### Band gap, density and formation energy of crystals that contain scandium

Calculations with PBE, performed in VASP, provide the band gap, density and formation energy of the 7 crystals that contain scandium gathered in the following table.

| crystal | band gap (eV) | density (g/cm³) | formation energy (eV/atom) |
|---|---|---|---|
| ScAu3 (P6_3/mmc) | 0.0 | 14.26 | −0.6013 |
| Sc2AlBP4 (Pm) | 0.0 | 2.67 | −0.5641 |
| Y4MgScOs2 (R-3m) | 0.0 | 7.45 | −0.0597 |
| ScIn5N6 (Cm) | 0.4 | 6.15 | −0.1937 |
| Sc2AlN3 (C2/c) | 0.6 | 4.14 | −1.5774 |
| Li2ScInI6 (Fm-3m) | 1.7 | 3.34 | −0.8876 |
| Sc4ZrTi2O12 (R-3) | 3.0 | 4.25 | −3.3192 |

At one end of the range stands Y4MgScOs2, with a formation energy of −0.0597 eV/atom, and at the other Sc4ZrTi2O12, with −3.3192 eV/atom. In most cases, a crystal with a larger band gap than another has a lower formation energy. Not every pair follows this pattern. Although ScIn5N6 has a larger band gap than ScAu3, 0.4 eV versus 0.0 eV, its formation energy of −0.1937 eV/atom is higher than that of ScAu3, which is −0.6013 eV/atom.